### Table: density of states near the Fermi level and work function for films with (110) faces

Below are 12 films with (110) faces with their density of states near the Fermi level and work function, as calculated in VASP with PBE. These calculations start from structures that had already been relaxed with PBEsol.

```
crystal        crystal structure                     film  DOS within 0.2 eV of the Fermi level (states/eV per atom)  work function (eV)
InN(110)                       –   8 Å, In at the surface                                                      0.232                 4.5
Mg5Ni2O7(110)                  –  10 Å, Ni at the surface                                                      0.248                 5.6
NiSi2(110)              fluorite                   11.4 Å                                                      0.260                 4.6
Au(110)                      fcc                   10.1 Å                                                      0.324                 5.0
ZnCu2Hg(110)                Pmmm                    8.6 Å                                                      0.342                 4.5
ZrAlCu2(110)             Heusler                    8.7 Å                                                      0.492                 4.3
In(110)                      bcc                    7.9 Å                                                      0.511                 3.9
MoC(110)             zinc blende                   14.8 Å                                                      0.599                 4.9
TaWSi4(110)                    –   9 Å, Ta at the surface                                                      0.659                 3.8
AlIr(110)              CsCl type                    4.2 Å                                                      0.747                 5.0
IrRu(110)                 P4/mmm                    7.6 Å                                                      1.221                 5.2
V(110)                       bcc                    8.4 Å                                                      1.585                 4.8
```

The largest work function in the table belongs to Mg5Ni2O7(110) (5.6 eV), the smallest work function to TaWSi4(110) (3.8 eV). Sorting by work function does not bring the density of states near the Fermi level into any recognisable order.